We calculated the effective electron masses of 10 crystals of space group P4/mmm with PBEsol in GPAW 26.7.0. The results are collected in the table. The crystal structures were relaxed beforehand with PBE. Unlike the other columns, the mean atomic mass requires no calculation beyond the formula.

\begin{tabular}{lrr}
\hline
crystal & mean atomic mass (u) & electron mass (mₑ) \\
\hline
Cs2SnPbCl6 & 80.44 & 0.24 \\
Ba2ZrPbO6 & 66.91 & 0.29 \\
Sr2ZrPbO6 & 56.97 & 0.31 \\
LaAl2BiO6 & 49.78 & 0.40 \\
ScInN2 & 46.95 & 0.08 \\
BaHfAl2O6 & 46.58 & 0.53 \\
La2ScAlO6 & 44.58 & 0.58 \\
Ca2TaAlO6 & 38.41 & 0.40 \\
BaZrAl2O6 & 37.85 & 0.60 \\
BaTiAl2O6 & 33.52 & 0.93 \\
\hline
\end{tabular}

Crystals with a larger effective electron mass mostly have a lower mean atomic mass. Ba2ZrPbO6 and ScInN2 run against this tendency. The effective electron mass is 0.29 mₑ for Ba2ZrPbO6 and 0.08 mₑ for ScInN2, but the mean atomic mass of Ba2ZrPbO6, 66.91 u, is higher than that of ScInN2, 46.95 u. In this set, ScInN2 has the smallest effective electron mass, 0.08 mₑ, and BaTiAl2O6 the largest, 0.93 mₑ.

Whether every crystal listed here can be synthesized is not established by these calculations. Some are known only as hypothetical structures.